For each of 9 point defects in crystals that contain oxygen, the table gives maximum atomic spin moment and maximum gap near the Fermi level. Values are results of optB88-vdW calculations carried out with VASP. Structures were taken from a prior relaxation with r2SCAN.

```json
[
  {"crystal": "BiFeO3", "crystal structure": "R3c", "defect": "O vacancy, cell of 39 atoms", "max. spin moment of an atom (μB)": 3.6, "max. gap near the Fermi level (eV)": 0.4},
  {"crystal": "MgSiAs2O8", "crystal structure": "Amm2", "defect": "As vacancy (site 1 of 2), cell of 23 atoms", "max. spin moment of an atom (μB)": 0.8, "max. gap near the Fermi level (eV)": 1.4},
  {"crystal": "ZrO2", "crystal structure": "P4_2/nmc", "defect": "Zr vacancy, cell of 23 atoms", "max. spin moment of an atom (μB)": 0.6, "max. gap near the Fermi level (eV)": 3.1},
  {"crystal": "Sc2AlGaO6", "crystal structure": "Cm", "defect": "25% Mg", "max. spin moment of an atom (μB)": 0.5, "max. gap near the Fermi level (eV)": 2.8},
  {"crystal": "HfTiO4", "crystal structure": "P2_12_12", "defect": "Nb-doped, cell of 24 atoms", "max. spin moment of an atom (μB)": 0.3, "max. gap near the Fermi level (eV)": 2.8},
  {"crystal": "CaSiO3", "crystal structure": "cubic perovskite", "defect": "Bi-doped, cell of 40 atoms", "max. spin moment of an atom (μB)": 0.3, "max. gap near the Fermi level (eV)": 3.4},
  {"crystal": "TiZnO3", "crystal structure": "R3c", "defect": "In-doped, cell of 40 atoms", "max. spin moment of an atom (μB)": 0.1, "max. gap near the Fermi level (eV)": 2.8},
  {"crystal": "LaNbO4", "crystal structure": "I4_1/a", "defect": "Hf-doped, cell of 48 atoms", "max. spin moment of an atom (μB)": 0.1, "max. gap near the Fermi level (eV)": 4.0},
  {"crystal": "BaGeB2O6", "crystal structure": "R-3", "defect": "Ga-doped, cell of 70 atoms", "max. spin moment of an atom (μB)": 0.1, "max. gap near the Fermi level (eV)": 4.1}
]
```

There is a tendency for the maximum atomic spin moment to be smaller in crystals whose maximum gap near the Fermi level is larger, with some exceptions. Bi-doped CaSiO3 and In-doped TiZnO3 do not follow this tendency. Bi-doped CaSiO3 has the larger maximum gap near the Fermi level (3.4 eV against 2.8 eV), but its maximum atomic spin moment (0.3 μB) is larger than that of In-doped TiZnO3 (0.1 μB). The maximum gap near the Fermi level ranges from 0.4 eV for the O vacancy in BiFeO3 to 4.1 eV for Ga-doped BaGeB2O6.